Calculated formation energy and band gap of crystals of space group Pnma that contain fluorine

The table below lists the formation energy and band gap of 7 crystals of space group Pnma that contain fluorine, as calculated with PBEsol in the unnamed plane-wave code. Unlike the other quantities, the mean atomic mass is not calculated but derived from the chemical formula.

| crystal | mean atomic mass (u) | formation energy (eV/atom) | band gap (eV) |
|---|---|---|---|
| NaMgF3 | 20.9 | -3.234 | 6.863 |
| Al2GeO4F2 | 25.4 | -2.828 | 4.232 |
| CaF2 | 26.0 | -3.914 | 7.707 |
| V2GeO4F2 | 30.7 | -2.276 | 0.000 |
| Cr2GeO4F2 | 31.0 | -2.090 | 1.172 |
| Ni2GeO4F2 | 32.4 | -1.315 | 0.000 |
| BaF2 | 58.4 | -3.876 | 7.057 |

The formation energy and the band gap move in opposite directions in most cases, though not in every pair of crystals. Cr2GeO4F2 departs from this trend. Its formation energy is higher than that of V2GeO4F2 (-2.090 eV/atom against -2.276 eV/atom), yet its band gap is larger (1.172 eV against 0.000 eV). These calculations leave open whether each crystal can be prepared. Some of the structures considered are known only on paper.